Calculated net spin moment per atom and density of crystals of four elements

Calculations with PBEsol, run in VASP 6.6.1, provide the net spin moment per atom and density of the 11 crystals of four elements listed below.

```
crystal       structure  net moment per atom (μB)  density (g/cm³)
Fe4CoNi5Ru2        I4mm                      1.22              9.6
Li3Fe3PdO8         R-3m                      0.93              4.8
Mn6GaSnC2        P4/mmm                      0.70              8.2
SrMnNiAs2         I-4m2                      0.58              6.3
TiCr3Cu2S8         R-3m                      0.57              4.2
Ba2MnCoO6        P4/mmm                      0.55              6.9
In3Co3Ni2Pd4       P3m1                      0.41             10.4
MnCrGeP            P3m1                      0.36              7.1
CrCuSn2O6            R3                      0.30              6.6
Nb2VWO8            Pmmm                      0.21              6.8
Hf2CoNi3Si4        C222                      0.08              8.9
```

Of all the entries, In3Co3Ni2Pd4 shows the highest density (10.4 g/cm³) and TiCr3Cu2S8 the lowest (4.2 g/cm³). Knowing the net spin moment per atom of a crystal in the table gives little indication of its density. For the 4 crystals that contain cobalt, the density averages 8.9 g/cm³. The other crystals have a mean value of 6.3 g/cm³.